### Crystals that contain strontium and their calculated Poisson's ratio and volume per atom

Listed here are 16 crystals that contain strontium together with their Poisson's ratio and volume per atom, which were computed with LDA using GPAW. The mean atomic mass listed in the table is not a result of the calculations but follows directly from the chemical formula.

```
crystal,Poisson's ratio,mean atomic mass (u),volume per atom (Å³)
Sr2Hg (I4/mmm),0.2438,125.3,35.26
SrAgAs (P6_3/mmc),0.2474,90.1,23.23
SrCaRu4P4 (Cmmm),0.1956,65.6,16.08
SrCaFe4As4 (Cmmm),0.2426,65.1,16.03
SrHfO3 (cubic perovskite),0.2563,62.8,13.49
Sr2ZrPbO6 (P4/mmm),0.2826,57.0,14.02
SrLiAs (P-6m2),0.2196,56.5,22.69
Ba3SrLi4P4 (C2/m),0.2092,54.3,23.37
SrO (rock salt),0.2450,51.8,16.34
SrScGeH (P-6m2),0.2674,51.6,19.52
Sr2ZrSnO6 (Fm-3m),0.2651,48.1,13.23
SrAlGeH (P3m1),0.1878,47.1,18.21
Sr2TiSnO6 (Fm-3m),0.2585,43.8,12.20
SrGeO3 (cubic perovskite),0.2175,41.6,10.76
SrTiO3 (cubic perovskite),0.2433,36.7,11.51
SrB6 (Pm-3m),0.2056,21.8,10.11
```

The values give no clear sign that the mean atomic mass depends on the Poisson's ratio here. Sr2Hg and SrCaFe4As4 nearly match in Poisson's ratio, at 0.2438 and 0.2426, but not in mean atomic mass, where they give 125.3 u and 65.1 u. Among the entries, Sr2ZrPbO6 has the highest Poisson's ratio at 0.2826, while SrAlGeH has the lowest, at 0.1878. Among the 7 crystals that contain oxygen, the Poisson's ratio averages 0.2526, whereas the others give a mean of 0.2243.